This exercise uses calculated data for 10 crystals of space group Imm2. The table gives net spin moment per atom and density of states near the Fermi level, obtained with r2SCAN in VASP. We should keep one limit in mind. The calculations say nothing about whether each crystal can be made. Some are purely theoretical.

| crystal | net moment per atom (μB) | DOS within 0.2 eV of the Fermi level (states/eV per atom) |
|---|---|---|
| HfTiTaO6 | 0.111 | 0.508 |
| Zn3Cu2O5 | 0.199 | 0.345 |
| HfTiCrN3 | 0.379 | 0.301 |
| Nb2CrCN2 | 0.391 | 0.423 |
| SrCaRu2O6 | 0.400 | 0.282 |
| LiLaRu2O6 | 0.400 | 0.328 |
| NaLaRu2O6 | 0.400 | 0.290 |
| BaSrRu2O6 | 0.402 | 0.247 |
| Fe3NiB4 | 0.625 | 0.456 |
| Fe3PtB4 | 0.794 | 0.413 |

We look for a trend between the density of states near the Fermi level and the net spin moment per atom. This table shows none.